Using PBE in the unnamed code, we calculate the defect formation energy and density of states near the Fermi level for each of 6 point defects in crystals that contain oxygen. The table shows the values.

```
crystal    crystal structure                                             defect  defect formation energy (eV)  DOS within 0.4 eV of the Fermi level (states/eV per atom)
Y2BiO2                I4/mmm                   Y interstitial, cell of 26 atoms                          3.47                                                      0.191
Ag2O               CdI2 type                        O vacancy, cell of 26 atoms                         -0.50                                                      0.434
RhIr3O8                 P2/m         Ir vacancy (site 1 of 2), cell of 23 atoms                          3.28                                                      0.569
TiIr2RuO8               Pmmm  Ru-on-Ir antisite (site 2 of 2), cell of 24 atoms                         -0.74                                                      0.510
BaSrNb2O6             P4/mmm                   H interstitial, cell of 31 atoms                          1.35                                                      0.246
La2CuO4                 Cmce          O vacancy (5-fold site), cell of 27 atoms                          4.05                                                      0.110
```

As a tendency, the table pairs a higher density of states near the Fermi level with a lower defect formation energy. The Ir vacancy in RhIr3O8 and the O vacancy in Ag2O go against this tendency: the Ir vacancy in RhIr3O8 has the higher density of states near the Fermi level (0.569 states/eV per atom against 0.434 states/eV per atom), yet its defect formation energy is higher, 3.28 eV against -0.50 eV.